Below are 9 crystals of space group P6_3/mmc that contain arsenic. Their lattice parameter a, formation energy and density of states near the Fermi level come from PBEsol calculations run in the unnamed code. The mean atomic mass is not a calculated result. It follows directly from the formula.

```
crystal  mean atomic mass (u)   a (Å)  formation energy (eV/atom)  DOS within 0.2 eV of the Fermi level (states/eV per atom)
Ni3As                    62.8  5.0305                      -0.173                                                      0.904
SrIrAs                  118.3  4.1518                      -0.652                                                      0.778
Nb2AsC                   68.2  3.3017                      -0.747                                                      0.360
SrRhAs                   88.5  4.1559                      -0.792                                                      0.909
CaCuAs                   59.5  4.1286                      -0.827                                                      0.145
SrPdAs                   89.7  4.2452                      -0.963                                                      0.712
SrPtAs                  119.2  4.2372                      -1.003                                                      0.651
ZrAs                     83.1  3.7817                      -1.221                                                      0.307
Hf2AsP                  115.7  3.6772                      -1.275                                                      0.227
```

No crystal here has a lattice parameter a above that of Ni3As, which is 5.0305 Å, and none has one below that of Nb2AsC, which is 3.3017 Å. Sorting by density of states near the Fermi level roughly sorts by lattice parameter a as well, in the same direction. Compare Nb2AsC and CaCuAs: the density of states near the Fermi level is 0.360 states/eV per atom for Nb2AsC and 0.145 states/eV per atom for CaCuAs, while the lattice parameter a is 3.3017 Å and 4.1286 Å. So here the higher density of states near the Fermi level goes with the smaller lattice parameter a.